# Young's modulus and maximum zone-centre phonon frequency without LO shift of crystals of space group R3 that contain oxygen: Calculated Values

For 12 crystals of space group R3 that contain oxygen, the Young's modulus and maximum zone-centre phonon frequency without LO shift were calculated with PET-OMat-S using UPET 0.3.1, and the table gives the results.

```
crystal	Young's modulus (GPa)	max. phonon at Γ, no LO shift (cm⁻¹)
AlFe2SbO6	206.5	684.0
FeNi2SbO6	202.6	634.3
HfNi2SnO6	190.3	645.6
CoNi2TeO6	184.6	644.6
CrCuSn2O6	180.0	590.0
VIn3O6	157.5	595.6
Hf2MnZnO6	120.3	641.5
ScRuBi2O6	117.9	611.6
V2IrRuO6	114.4	592.8
LuFeBi2O6	111.2	621.4
TiCuSn2O6	101.6	644.3
Cr2BiPO6	85.0	796.2
```

- In this table, the maximum zone-centre phonon frequency without LO shift and the Young's modulus show no clear relation.
- With almost equal maximum zone-centre phonon frequencies without LO shift of 590.0 cm⁻¹ and 592.8 cm⁻¹, the crystals CrCuSn2O6 and V2IrRuO6 still differ in Young's modulus, at 180.0 GPa and 114.4 GPa.
- At 796.2 cm⁻¹, the maximum zone-centre phonon frequency without LO shift of Cr2BiPO6 is the highest in the set, and at 590.0 cm⁻¹, that of CrCuSn2O6 is the lowest.